Crystals that contain copper: density of states near the Fermi level and mean nearest-neighbour distance

The density of states near the Fermi level and mean nearest-neighbour distance given here for 9 crystals that contain copper are computed values. They come from r2SCAN calculations carried out with the unnamed plane-wave code.

| crystal | DOS within 0.2 eV of the Fermi level (states/eV per atom) | mean nearest-neighbour distance (Å) |
|---|---|---|
| SrCaCu2P2 (P-3m1) | 0.09 | 2.5973 |
| Cu5Sn (C2) | 0.28 | 2.5962 |
| In3Cu4Au (P-6m2) | 0.30 | 2.6229 |
| Sc2Cu3Ru3C2 (P-4m2) | 0.31 | 2.1450 |
| Al6Cu (R-3) | 0.36 | 2.7235 |
| CaCu2 (I4/mmm) | 0.41 | 2.6204 |
| VCu2Ge (P4/mmm) | 0.50 | 2.5453 |
| TiCu7 (Fm-3m) | 0.67 | 2.5847 |
| Ba2CuSe3 (P-6) | 1.00 | 2.6058 |

The density of states near the Fermi level of Ba2CuSe3 is the highest in this set, at 1.00 states/eV per atom. At the other end, SrCaCu2P2 has a density of states near the Fermi level of 0.09 states/eV per atom. Density of states near the Fermi level and mean nearest-neighbour distance show no clear relation in this table.